Let's look at 13 crystals that contain gallium. We use SIESTA with PBE+D3(BJ) to calculate their band gap and formation energy, and the table sums them up. We work out the mean atomic mass from the formula, so it isn't a result of the calculations.

```
crystal       structure  band gap (eV)  mean atomic mass (u)  formation energy (eV/atom)
AlGa3Sb4             Cc          0.243                 90.40                     −0.1073
Ga4BAs5             R3m          0.000                 66.43                     −0.1472
Ga2SbAs            P3m1          0.000                 84.03                     −0.1718
Ga2SbAs           P-4m2          0.000                 84.03                     −0.1892
Ga7SbAs2P4           Cm          0.724                 63.11                     −0.3136
Ga8Te4Se3S         P3m1          0.204                 83.57                     −0.4329
Al6Ga2SbP7           Cm          0.601                 39.99                     −0.4451
ZnGa2Se4           Ama2          0.822                 74.39                     −0.6028
Al2GaIn3N6           Cm          0.975                 46.02                     −0.6403
AlGaIn2Se2S2         Pm          1.071                 68.55                     −0.6445
GaInS2            P-6m2          1.087                 62.17                     −0.6827
GaSBr              Pmmn          1.453                 60.56                     −0.8506
AlGaO3             R-3c          2.817                 28.94                     −2.4238
```

Group the 4 crystals that contain arsenic together, and their mean band gap comes to 0.181 eV. The rest come to 1.030 eV. If we compare any two crystals, the one with the higher formation energy most often has the smaller band gap. Not every pair follows it. AlGa3Sb4 has a formation energy of −0.1073 eV/atom and Ga2SbAs (P-4m2) one of −0.1892 eV/atom, but the band gap of AlGa3Sb4 is 0.243 eV, which is larger than the 0.000 eV of Ga2SbAs (P-4m2).